**Computed effective hole mass, band gap and effective electron mass for crystals of three elements**

Listed below are the effective hole mass, band gap and effective electron mass of 8 crystals of three elements, as calculated with PBEsol+D3 using GPAW. The geometries were not relaxed in these calculations but had been optimized earlier with r2SCAN. The mean atomic mass is given for reference and is derived from the chemical formula alone.

| crystal | structure | hole mass (mₑ) | band gap (eV) | mean atomic mass (u) | electron mass (mₑ) |
|---|---|---|---|---|---|
| SiC3N4 | Pm | 0.710 | 1.42 | 15.02 | 0.726 |
| SiCN2 | Pmn2_1 | 0.553 | 1.49 | 17.03 | 0.604 |
| Si3CN4 | Pm | 0.564 | 0.85 | 19.04 | 0.499 |
| AlGa2N3 | Imm2 | 0.467 | 2.53 | 34.74 | 0.214 |
| LiMgSb | P6_3mc | 0.198 | 1.04 | 51.00 | 0.264 |
| Zn5Cd3S8 | P3m1 | 0.536 | 1.12 | 57.54 | 0.156 |
| Ga5As3P2 | Imm2 | 0.139 | 0.92 | 63.53 | 0.059 |
| AlGa2As3 | Cm | 0.122 | 0.77 | 65.20 | 0.053 |

Where the mean atomic mass is higher, the effective electron mass is mostly smaller. One deviation from the trend is found when LiMgSb is compared with AlGa2N3: with a higher mean atomic mass (51.00 u against 34.74 u), LiMgSb nevertheless has an effective electron mass that is larger (0.264 mₑ against 0.214 mₑ). With 0.726 mₑ, SiC3N4 has the largest effective electron mass of all crystals in the table, whereas the effective electron mass of AlGa2As3 is smallest, at 0.053 mₑ. Among the crystals in the table, 3 contain carbon. Their mean effective electron mass is 0.610 mₑ, while that of the others is 0.149 mₑ.